## Table of maximum zone-centre phonon frequency without LO shift, mean nearest-neighbour distance and minimum optical phonon frequency, crystals of space group P4/mmm

Set: 17 crystals of space group P4/mmm. Quantities: maximum zone-centre phonon frequency without LO shift, mean nearest-neighbour distance and minimum optical phonon frequency. Source: PET-OMAD-S calculations in UPET. The mean atomic mass was not computed in these runs. It is set by the composition.

| crystal | max. phonon at Γ, no LO shift (cm⁻¹) | mean atomic mass (u) | mean nearest-neighbour distance (Å) | min. optical phonon at Γ (cm⁻¹) |
|---|---|---|---|---|
| LaAu3 | 120.3 | 182 | 3.107 | -37 |
| IrRu | 166.7 | 147 | 2.684 | 163 |
| SnSb | 121.5 | 120 | 3.027 | 29 |
| La6MgZn | 180.1 | 115 | 3.435 | -41 |
| NbRu2Mo | 212.2 | 98 | 2.704 | 100 |
| CdSnSe2 | 133.4 | 97 | 2.883 | 38 |
| NbAlRu2 | 377.7 | 81 | 2.643 | 162 |
| Hf3TiN4 | 643.6 | 80 | 2.175 | 100 |
| ZrHfCN | 571.1 | 74 | 2.290 | 180 |
| Ta2Al5Cu | 346.2 | 70 | 2.688 | 71 |
| Ti2Al2RhRu3 | 387.9 | 69 | 2.573 | 89 |
| YMg2SbC | 518.6 | 54 | 2.444 | 65 |
| Nb4CN3 | 643.5 | 53 | 2.182 | -206 |
| VMoN2 | 547.6 | 44 | 2.095 | -359 |
| Li2BrCl | 275.6 | 32 | 2.619 | 79 |
| ZnAl7 | 303.1 | 32 | 2.823 | 113 |
| Li4BN2Cl | 1656.4 | 13 | 1.870 | 174 |

Top of the range in mean nearest-neighbour distance: La6MgZn, 3.435 Å. Bottom: Li4BN2Cl, 1.870 Å. In most cases, where the maximum zone-centre phonon frequency without LO shift is higher, the mean nearest-neighbour distance is smaller. Compare ZnAl7 and IrRu. ZnAl7 has the higher maximum zone-centre phonon frequency without LO shift, 303.1 cm⁻¹ against 166.7 cm⁻¹. Its mean nearest-neighbour distance, 2.823 Å, is still larger than the 2.684 Å of IrRu. Likewise, La6MgZn does not follow the tendency when set against SnSb. Its maximum zone-centre phonon frequency without LO shift is 180.1 cm⁻¹, while SnSb has 121.5 cm⁻¹. So La6MgZn has the higher maximum zone-centre phonon frequency without LO shift. Its mean nearest-neighbour distance of 3.435 Å is still larger than the 3.027 Å of SnSb.

A negative frequency in this table stands for an imaginary frequency. An imaginary frequency means that the structure is not stable in this form.